## Crystals that contain oxygen: calculated volume per atom and minimum optical phonon frequency

We calculated the volume per atom and minimum optical phonon frequency of 8 crystals that contain oxygen with PET-OMat-S, using UPET 0.3.1, and the results are collected in the following table.

```
crystal    structure  volume per atom (Å³)  min. optical phonon at Γ (cm⁻¹)
Mg3CdO4         P3m1                13.367                               67
Ca2ZrVO6      P4/mmm                12.929                             -190
ZrTi2MoO8       C222                12.879                             -117
Ca2NbFeO6       Amm2                12.821                              -39
Ca2ScVO6      P4/mmm                12.305                             -395
SrHfFe2O6        R32                11.839                             -229
Hf3VO8         P-4m2                10.879                              -82
VFeO3            R32                10.634                              157
```

The volume per atom ranges from 10.634 Å³ for VFeO3 to 13.367 Å³ for Mg3CdO4. No clear relation between the volume per atom and the minimum optical phonon frequency is apparent in these data. For the 4 crystals that contain vanadium, the mean volume per atom amounts to 11.687 Å³. The remaining crystals average 12.726 Å³. As is customary, an imaginary phonon frequency is given in the table as a negative value, which signals that the structure is not stable in its present form.